Calculated minimum direct gap and effective electron mass of crystals of four elements

The following table gathers calculated minimum direct gap and effective electron mass for 14 crystals of four elements. The calculations were performed in CP2K at the PBEsol level. Before these calculations, the structures were relaxed using r2SCAN. The mean atomic mass is not a result of the calculations but follows directly from the chemical formula.

```
crystal	structure	minimum direct gap (eV)	mean atomic mass (u)	electron mass (mₑ)
LiRePb2O6	Fm-3m	1.51	70.4	0.68
LiScPb2O6	P-31m	1.52	56.2	0.30
CsAlBr2Cl2	R3m	1.90	65.1	0.46
BaMgTe2O7	Ama2	2.09	48.1	1.10
Rb2AgSbCl6	Fm-3m	2.24	61.3	0.34
TaNbH2O6	R3	2.92	37.2	0.64
LuScAl2O6	P2_1/c	2.94	37.0	0.43
Li2WSnO6	R3	3.06	41.2	0.79
HfZn2SiO6	P2_1/c	3.24	43.3	0.34
ZnCdSi4O10	Amm2	3.31	28.1	0.41
Mg4HfSnO8	P2/m	3.54	37.3	0.38
BaGaBO4	Pnma	3.61	40.3	0.43
LuYGa2O6	Imm2	3.70	49.9	0.40
BaSrHf2O6	P4/mmm	3.97	67.8	0.46
```

No crystal in the table exceeds BaMgTe2O7 in effective electron mass (1.10 mₑ), and none falls below LiScPb2O6 (0.30 mₑ). As far as these crystals are concerned, the effective electron mass and the minimum direct gap seem to vary independently. If one separates the 3 crystals that contain barium from the others, the mean effective electron mass is 0.66 mₑ in the first group and 0.47 mₑ in the second.